# Table of elastic constant C12, Young's modulus and minimum direct gap for crystals that contain sulfur

The table lists 9 crystals that contain sulfur together with their elastic constant C12, Young's modulus and minimum direct gap, as calculated with r2SCAN+D3(BJ) in GPAW 26.7.0.

| crystal | structure | C12 (GPa) | Young's modulus (GPa) | minimum direct gap (eV) |
|---|---|---|---|---|
| HfSeS | P-3m1 | 27 | 63 | 1.33 |
| Zn3HgSe2S2 | P3m1 | 52 | 69 | 1.22 |
| CdS | wurtzite | 55 | 45 | 1.64 |
| LiInS2 | I-42d | 34 | 46 | 2.75 |
| ZrHfS4 | P3m1 | 29 | 59 | 1.86 |
| PtS2 | CdI2 type | 63 | 91 | 1.00 |
| ZnS | zinc blende | 68 | 96 | 2.80 |
| Zn4TeS3 | P3m1 | 52 | 85 | 0.84 |
| HS | P4_12_12 | 12 | 11 | 4.00 |

On the whole, the Young's modulus follows the elastic constant C12 upward, although some crystals may not fit the trend. A case that breaks the pattern is CdS next to HfSeS. Its elastic constant C12 is higher, 55 GPa compared with 27 GPa, and still its Young's modulus is lower, 45 GPa compared with 63 GPa. The elastic constant C12 ranges from 12 GPa for HS up to 68 GPa for ZnS. Splitting the table, we find a mean elastic constant C12 of 57 GPa for the 3 crystals that contain zinc and 37 GPa for the others.